I calculated the formation energy and density of states near the Fermi level of 8 crystals of space group Cmmm with r2SCAN, using VASP, and collect the results in the table below. I obtained the mean atomic mass from the chemical formula alone, not from the calculations.

```json
[
  {"crystal": "Al4RuMo", "formation energy (eV/atom)": -0.39, "DOS within 0.2 eV of the Fermi level (states/eV per atom)": 0.865, "mean atomic mass (u)": 50.8},
  {"crystal": "In3Ni2Pd", "formation energy (eV/atom)": -0.32, "DOS within 0.2 eV of the Fermi level (states/eV per atom)": 0.469, "mean atomic mass (u)": 94.7},
  {"crystal": "NbRe", "formation energy (eV/atom)": -0.21, "DOS within 0.2 eV of the Fermi level (states/eV per atom)": 0.528, "mean atomic mass (u)": 139.6},
  {"crystal": "ZrTa2NbN4", "formation energy (eV/atom)": -1.28, "DOS within 0.2 eV of the Fermi level (states/eV per atom)": 0.371, "mean atomic mass (u)": 75.3},
  {"crystal": "MnIr", "formation energy (eV/atom)": -0.14, "DOS within 0.2 eV of the Fermi level (states/eV per atom)": 0.921, "mean atomic mass (u)": 123.6},
  {"crystal": "TaMoO4", "formation energy (eV/atom)": -2.43, "DOS within 0.2 eV of the Fermi level (states/eV per atom)": 0.569, "mean atomic mass (u)": 56.8},
  {"crystal": "AgBi3", "formation energy (eV/atom)": 0.28, "DOS within 0.2 eV of the Fermi level (states/eV per atom)": 0.523, "mean atomic mass (u)": 183.7},
  {"crystal": "In3Ni2Cu", "formation energy (eV/atom)": -0.19, "DOS within 0.2 eV of the Fermi level (states/eV per atom)": 0.410, "mean atomic mass (u)": 87.6}
]
```

Crystals with a higher formation energy tend to have a higher mean atomic mass as well, although the trend is not strict. An exception is Al4RuMo: its formation energy of -0.39 eV/atom is higher than that of ZrTa2NbN4 (-1.28 eV/atom), but its mean atomic mass is lower, 50.8 u compared with 75.3 u. The formation energy ranges from -2.43 eV/atom for TaMoO4 to 0.28 eV/atom for AgBi3.